The following table covers 12 crystals of two elements and gives their minimum direct gap, effective hole mass and effective electron mass as calculated with GLLB-SC in GPAW. These calculations use structures previously relaxed with PBEsol.

\begin{tabular}{lrrr}
\hline
crystal & minimum direct gap (eV) & hole mass (mₑ) & electron mass (mₑ) \\
\hline
Sn3N4 (I-43d) & 1.3 & 1.0 & 0.127 \\
NaSi (C2/c) & 2.6 & 0.7 & 0.457 \\
AlSb (zinc blende) & 2.7 & 0.2 & 0.352 \\
K2S3 (Cmc2\_1) & 2.8 & 2.8 & 0.614 \\
Li3P (P6/mmm) & 2.9 & 0.8 & 0.433 \\
BaO (rock salt) & 4.4 & 1.0 & 0.519 \\
Na2Se (antifluorite) & 4.8 & 1.1 & 0.312 \\
CaO (rock salt) & 7.6 & 0.8 & 0.628 \\
HfO2 (Pca2\_1) & 7.8 & 1.6 & 2.256 \\
ZnF2 (P6\_222) & 8.3 & 2.6 & 0.684 \\
CaF2 (fluorite) & 13.3 & 2.5 & 0.618 \\
LiF (rock salt) & 15.0 & 1.1 & 0.900 \\
\hline
\end{tabular}

At 15.0 eV, the minimum direct gap of LiF is the largest in the set. Sn3N4 has the smallest, 1.3 eV. In general, where the minimum direct gap is larger, the effective electron mass is larger too. One exception is Na2Se compared with NaSi. Its minimum direct gap is larger (4.8 eV against 2.6 eV), while its effective electron mass is smaller (0.312 mₑ against 0.457 mₑ).